# Computed values of maximum atomic spin moment and formation energy, crystals that contain sulfur

Listed below are the maximum atomic spin moment and formation energy of 8 crystals that contain sulfur, as calculated with PBE+D3(BJ) in GPAW. Unlike the other columns, the mean atomic mass is simply worked out from the formula.

```
crystal     structure  max. spin moment of an atom (μB)  mean atomic mass (u)  formation energy (eV/atom)
Re2TeSe2S       P-3m1                             0.349                   115                     -0.0960
Re4TeSe3S4       P3m1                             0.346                   103                     -0.2040
VMoTe2SeS        P3m1                             0.737                    86                     -0.5468
VSn3S8           P2/m                             0.755                    55                     -0.5941
ReMo2SnS8       P-6m2                             0.359                    63                     -0.5990
VSBrCl           Imm2                             1.239                    50                     -0.8909
TiVSe3S            Pm                             0.910                    61                     -0.9643
V2WMoS8         P-6m2                             0.681                    53                     -0.9935
```

In most cases, the crystal with the larger maximum atomic spin moment has the lower mean atomic mass. This does not hold for TiVSe3S and V2WMoS8. The maximum atomic spin moment of TiVSe3S is larger (0.910 μB against 0.681 μB), but its mean atomic mass of 61 u is higher than the 53 u of V2WMoS8. Looking at the maximum atomic spin moment column, the values range from 0.346 μB for Re4TeSe3S4 up to 1.239 μB for VSBrCl. Among the entries, 3 crystals contain rhenium. Their maximum atomic spin moment averages 0.351 μB, and that of the other crystals 0.864 μB.